Results for crystals of space group Pm: volume per atom and density

Calculations with PET-OMAD-S in UPET 0.3.1 yield the volume per atom and density of the 12 crystals of space group Pm in the table. Unlike the other columns, the mean atomic mass is fixed by the formula alone.

| crystal | volume per atom (Å³) | mean atomic mass (u) | density (g/cm³) |
|---|---|---|---|
| Cd5Hg3Te8 | 34.393 | 136.5 | 6.6 |
| SiGe5N8 | 12.036 | 35.9 | 5.0 |
| Zn8TeSe3S4 | 21.393 | 63.5 | 4.9 |
| Si3GeSn4 | 27.147 | 79.0 | 4.8 |
| HfSi5N8 | 11.440 | 30.8 | 4.5 |
| Cd4TeSe2S | 28.672 | 95.9 | 5.6 |
| TiV4RuW2O20 | 15.383 | 37.2 | 4.0 |
| In2Ag3Au2Pd3 | 16.960 | 126.6 | 12.4 |
| ScAlGaInAs4 | 25.343 | 69.5 | 4.6 |
| TaNbW2O8 | 11.319 | 64.1 | 9.4 |
| Mg2SiSnN4 | 12.400 | 31.4 | 4.2 |
| AlGa3AsN3 | 13.500 | 44.1 | 5.4 |

The volume per atom of Cd5Hg3Te8, 34.393 Å³, is the largest in the table, and that of TaNbW2O8, 11.319 Å³, is the smallest. On the whole, the mean atomic mass rises with the volume per atom, though not in every case. A counterexample is TiV4RuW2O20, whose volume per atom of 15.383 Å³ is larger than the 11.319 Å³ of TaNbW2O8, while its mean atomic mass, 37.2 u, is lower than the 64.1 u found for TaNbW2O8. Si3GeSn4 and In2Ag3Au2Pd3 form another exception. Although the volume per atom of Si3GeSn4 is larger (27.147 Å³ against 16.960 Å³), its mean atomic mass is lower (79.0 u against 126.6 u). Averaged over the 3 crystals that contain tellurium, the volume per atom is 28.153 Å³, against 16.170 Å³ for the rest. Some of these crystals exist only on paper, and calculations of this kind cannot show whether all of them can be made.